**Crystals of space group R3 and their calculated formation energy, mean nearest-neighbour distance and Poisson's ratio**

All formation energy, mean nearest-neighbour distance and Poisson's ratio values for the 12 crystals of space group R3 below were calculated in SevenNet at the SevenNet-l3i5 level.

```
crystal     formation energy (eV/atom)  mean nearest-neighbour distance (Å)  Poisson's ratio
Si3Pb3N8                        0.2334                                 1.85           0.3779
Ni4Si3Ge                       -0.3684                                 2.36           0.4157
Sc2GaInSe6                     -1.0250                                 2.59           0.3404
Sc2GaInS6                      -1.1683                                 2.50           0.3536
Ga3InO6                        -1.7326                                 1.98           0.3219
AlInO3                         -2.1813                                 1.97           0.2776
Zn6Se5S                        -0.7217                                 2.44           0.3313
Lu2AlGaO6                      -2.9728                                 1.99           0.3263
Sc2GaInO6                      -2.5747                                 2.04           0.3250
CdBiO3                         -1.0215                                 2.22           0.3542
HfTiInCuO6                     -2.3108                                 2.00           0.3392
Cd2GeSnO6                      -1.3604                                 2.01           0.2996
```

- Among the entries, Ni4Si3Ge has the highest Poisson's ratio at 0.4157, while AlInO3 has the lowest, at 0.2776.
- In general, a higher formation energy goes along with a higher Poisson's ratio in this set.
- AlInO3 and Lu2AlGaO6 go against this: AlInO3 has the higher formation energy of the two (-2.1813 eV/atom against -2.9728 eV/atom), yet its Poisson's ratio is lower (0.2776 against 0.3263).
- The series Sc2GaInO6 0.3250, Sc2GaInS6 0.3536, Sc2GaInSe6 0.3404 shows no steady trend in the Poisson's ratio down the group.
- Taken separately, the 7 crystals that contain oxygen average 0.3205 in Poisson's ratio, and the rest average 0.3638.